For 7 crystals of four elements, effective hole mass and band gap were calculated with PBE, using CP2K 2026.2. The results are tabulated below.

```
crystal     structure  hole mass (mₑ)  band gap (eV)
Mg2Zn3CdO6       P3m1           0.724          0.496
Li4Zn4As3P      P-43m           0.131          0.715
BaCdAsF        P4/nmm           0.367          1.078
KLaZnH6          P3m1           0.363          1.430
ZrHfSnO6         P3m1           0.951          2.408
Zr2HfSnO8       I-42m           1.586          3.573
LaLuTa2O8          P2           3.956          4.066
```

Effective hole mass and band gap tend to rise together: where effective hole mass is larger, band gap is usually larger. The tendency does not hold for Mg2Zn3CdO6 and KLaZnH6. Despite a larger effective hole mass (0.724 mₑ against 0.363 mₑ), Mg2Zn3CdO6 has a smaller band gap, 0.496 eV against 1.430 eV. Averaged over the 3 crystals that contain zinc, band gap is 0.880 eV. Over the remaining crystals it is 2.781 eV.